Please find below the work function, mean nearest-neighbour distance, net spin moment per atom and density of states near the Fermi level of 19 films with (001) faces that contain iron, which I calculated with PBE in VASP.

| crystal | crystal structure | film | work function (eV) | mean nearest-neighbour distance (Å) | net moment per atom (μB) | DOS within 0.2 eV of the Fermi level (states/eV per atom) |
|---|---|---|---|---|---|---|
| Mn2Fe2Ni(001) | – | 7 Å, Mn at the surface | 3.69 | 2.512 | 2.8 | 0.9 |
| Fe(001) | fcc | 8.7 Å | 4.69 | 2.460 | 2.6 | 1.0 |
| Mn2Fe3(001) | – | 7 Å, Mn at the surface | 3.82 | 2.454 | 2.5 | 1.1 |
| Fe2Co(001) | – | 12 Å, Fe at the surface | 4.76 | 2.431 | 2.3 | 0.8 |
| Fe3Co2(001) | – | 7 Å, Co at the surface | 4.05 | 2.409 | 2.3 | 1.0 |
| Fe2Ru(001) | Fmmm | 18.7 Å | 4.62 | 2.491 | 1.9 | 1.2 |
| MnFe2(001) | Fmmm | 6.0 Å | 4.81 | 2.407 | 1.8 | 1.4 |
| FeCoNi(001) | P2/m | 18.4 Å | 4.93 | 2.480 | 1.7 | 0.9 |
| Fe3Cu2(001) | – | 9 Å, Cu at the surface | 4.43 | 2.460 | 1.5 | 0.9 |
| Fe2Ni3(001) | – | 13 Å, Ni at the surface | 4.44 | 2.462 | 1.5 | 1.0 |
| Fe2NiPt3(001) | P2/m | 6.6 Å | 5.10 | 2.630 | 1.4 | 1.1 |
| Fe2N(001) | Pbcn | 4.7 Å | 3.94 | 1.874 | 1.2 | 1.1 |
| Fe4B3(001) | C2/c | 7.5 Å | 4.48 | 1.932 | 0.9 | 0.7 |
| Fe2NiW2(001) | – | 7 Å, W at the surface | 4.87 | 2.482 | 0.9 | 1.5 |
| FeReMo(001) | – | 13 Å, Re at the surface | 5.26 | 2.564 | 0.8 | 1.0 |
| FeMo2(001) | Fmmm | 12.9 Å | 4.91 | 2.582 | 0.7 | 0.9 |
| FeB(001) | Cmcm | 7.4 Å | 4.94 | 1.940 | 0.7 | 0.8 |
| FeWMo(001) | – | 13 Å, W at the surface | 5.19 | 2.582 | 0.7 | 0.9 |
| FeCo2Se4(001) | C2/m | 5.4 Å | 5.06 | 2.258 | 0.5 | 1.1 |

The net spin moment per atom ranges from 0.5 μB for FeCo2Se4(001) to 2.8 μB for Mn2Fe2Ni(001). The net spin moment per atom and the work function tend to move in opposite directions: crystals with a larger net spin moment per atom mostly show a smaller work function. For Fe2Co(001) and Fe2N(001) the tendency is reversed. The net spin moment per atom is 2.3 μB for Fe2Co(001) and 1.2 μB for Fe2N(001), while the work function is 4.76 eV and 3.94 eV, so that the work function of Fe2Co(001) is larger despite its larger net spin moment per atom. Averaged over the 3 crystals that contain manganese, the net spin moment per atom is 2.4 μB. For the remaining crystals it is 1.3 μB.